**Calculated mean nearest-neighbour distances for crystals of space group C2/m**

For this table I ran UPET with PET-OMat-S on 18 crystals of space group C2/m and took their mean nearest-neighbour distances from the output. The mean atomic mass I list is simply worked out from the formula of each crystal.

| crystal | mean atomic mass (u) | mean nearest-neighbour distance (Å) |
|---|---|---|
| Na2BiSbTe4 | 110.9 | 3.160 |
| Pb7TeSe6 | 146.6 | 3.109 |
| AgAuPd2 | 129.4 | 2.844 |
| NbW4 | 165.7 | 2.747 |
| TiNb2Al8 | 40.9 | 2.722 |
| KScGa8 | 64.2 | 2.691 |
| AlGaNi4Re2 | 88.0 | 2.564 |
| W2As3 | 118.5 | 2.550 |
| Fe3Ni2Pt | 80.0 | 2.525 |
| MnFe3 | 55.6 | 2.478 |
| MnCo3 | 57.9 | 2.472 |
| Au2P3 | 97.4 | 2.283 |
| ZrHf2WC4 | 85.0 | 2.256 |
| Ba2LaNbO6 | 60.2 | 2.211 |
| Nb6C5N | 52.6 | 2.210 |
| Ti6CN5 | 30.8 | 2.121 |
| SiSnC | 52.9 | 1.913 |
| Zn2As2O7 | 35.7 | 1.775 |

Of all the crystals here, Na2BiSbTe4 has the largest mean nearest-neighbour distance, 3.160 Å, and Zn2As2O7 the smallest mean nearest-neighbour distance, 1.775 Å. There is a loose tendency for crystals with a larger mean nearest-neighbour distance to have a higher mean atomic mass too. I'd point out TiNb2Al8 and ZrHf2WC4 as a counterexample. TiNb2Al8 has a mean nearest-neighbour distance of 2.722 Å and ZrHf2WC4 one of 2.256 Å, while their mean atomic masses are 40.9 u and 85.0 u, so the mean atomic mass of TiNb2Al8 is lower. Take NbW4 and TiNb2Al8: the mean nearest-neighbour distance hardly differs (2.747 Å against 2.722 Å), while the mean atomic mass goes from 165.7 u to 40.9 u.